Point defects in crystals that contain carbon: substitution energy and maximum gap near the Fermi level

The table lists the substitution energy and maximum gap near the Fermi level of 7 point defects in crystals that contain carbon. All values were calculated with PBE in GPAW 26.7.0.

```
crystal   crystal structure                      defect  substitution energy (eV)  max. gap near the Fermi level (eV)
C                   diamond  Sb-doped, cell of 54 atoms                    15.887                                3.52
SnC7                  P-43m  Al-doped, cell of 32 atoms                    -4.047                                1.51
SiSnC2                 P3m1  Pb-doped, cell of 36 atoms                     1.672                                1.21
Ge3C5                 P-43m  As-doped, cell of 64 atoms                     1.769                                1.04
Si3Sn2C5               P3m1   N-doped, cell of 30 atoms                     0.346                                0.86
Al4C3                  R-3m  Si-doped, cell of 28 atoms                     1.892                                0.85
SiC                    Imm2  In-doped, cell of 30 atoms                     2.135                                0.24
```

The maximum gap near the Fermi level ranges from 0.24 eV for In-doped SiC to 3.52 eV for Sb-doped C. The maximum gap near the Fermi level does not follow the substitution energy in any clear way here. Consider the 3 crystals that contain silicon. Their maximum gap near the Fermi level has a mean of 0.77 eV. The other crystals have a mean maximum gap near the Fermi level of 1.73 eV.